Calculated minimum direct gap, electron affinity and ionisation energy of films with (11-20) faces

This table holds calculated minimum direct gap, electron affinity and ionisation energy for 17 films with (11-20) faces. The method is PBE+D4, and the program is VASP. The structures used here were relaxed with PBEsol in advance.

```
crystal            crystal structure   film  minimum direct gap (eV)  electron affinity (eV)  ionisation energy (eV)
MgCdTe2(11-20)                   R3m  9.2 Å                    1.974                    3.58                    5.55
KNaI2(11-20)                    R-3m  7.1 Å                    3.215                    2.04                    5.25
In2AsP(11-20)                    R3m  4.2 Å                    1.720                    3.56                    5.20
GaIn2SbAs2(11-20)               P3m1  6.5 Å                    0.561                    4.50                    4.85
AlBBiAs(11-20)                   R3m  7.9 Å                    0.753                    4.17                    4.62
SrAl2Si2(11-20)                P-3m1  4.2 Å                    0.913                    3.37                    4.07
InN(11-20)                  wurtzite  7.1 Å                    0.678                    4.79                    5.34
LiInAsCl(11-20)                  R3m  6.3 Å                    1.105                    3.93                    5.02
MgCdSeS(11-20)                   R3m  6.2 Å                    2.252                    3.70                    5.95
BaSrNF(11-20)                    R3m  7.7 Å                    0.668                    1.48                    2.14
GaAlAs2(11-20)                  P3m1  6.0 Å                    1.286                    4.52                    5.36
GaAs(11-20)                 wurtzite  6.0 Å                    1.317                    4.44                    5.28
ZnS(11-20)                  wurtzite  5.7 Å                    2.861                    3.33                    6.19
GaInAsP(11-20)                  P3m1  8.1 Å                    1.468                    3.73                    5.20
Cd2SeS(11-20)                    R3m  4.2 Å                    2.027                    3.76                    5.79
Ca2BrN(11-20)                   R-3m  5.5 Å                    0.676                    2.32                    2.89
K2ZnCdBi2(11-20)               P-6m2  9.6 Å                    0.625                    3.18                    3.81
```

- The highest ionisation energy belongs to ZnS(11-20) (6.19 eV), the lowest to BaSrNF(11-20) (2.14 eV).
- Crystals with a higher ionisation energy mostly have a larger minimum direct gap as well.
- Against this tendency, the ionisation energy of MgCdTe2(11-20) exceeds that of KNaI2(11-20) (5.55 eV against 5.25 eV), while its minimum direct gap is smaller: 1.974 eV against 3.215 eV.
- Averaged over the 3 crystals that contain nitrogen, the ionisation energy is 3.46 eV. Over the remaining crystals it is 5.15 eV.